Computed with PBEsol (Quantum ESPRESSO): density of states near the Fermi level and work function for 13 films that contain sodium.

| crystal | crystal structure | film | DOS within 0.2 eV of the Fermi level (states/eV per atom) | work function (eV) |
|---|---|---|---|---|
| NaLiO4(110) | P2/m | 10.2 Å | 0.951 | 4.73 |
| BaNa2Zn6Sn6(100) | – | 7 Å, Na at the surface | 0.417 | 4.24 |
| Na2LiTe3(100) | Cmcm | 21.1 Å | 0.378 | 3.71 |
| NaMgTl2(001) | – | 8 Å, Mg at the surface | 0.690 | 3.68 |
| NaBi3(0001) | P6_3/mmc | 5.6 Å | 0.627 | 3.64 |
| NaAlGe(100) | P4/nmm | 10.4 Å | 0.180 | 3.53 |
| Na6ZnSn2(010) | C2/m | 8.1 Å | 0.397 | 3.17 |
| NaInPtPb(110) | F-43m | 7.3 Å | 0.498 | 3.16 |
| NaMoSO(11-20) | R3m | 6.1 Å | 0.241 | 3.10 |
| NaTl(001) | – | 8 Å, Na at the surface | 0.665 | 3.03 |
| Na2Au(101) | I4/mcm | 11.0 Å | 0.311 | 2.86 |
| Ba3NaN(11-20) | P6_3/mmc | 8.3 Å | 1.023 | 2.57 |
| NaLi3HN(001) | – | 10 Å, Na at the surface | 0.325 | 2.40 |

The highest density of states near the Fermi level belongs to Ba3NaN(11-20) (1.023 states/eV per atom) and the lowest to NaAlGe(100) (0.180 states/eV per atom). There is no clear relation between the density of states near the Fermi level and the work function in this table.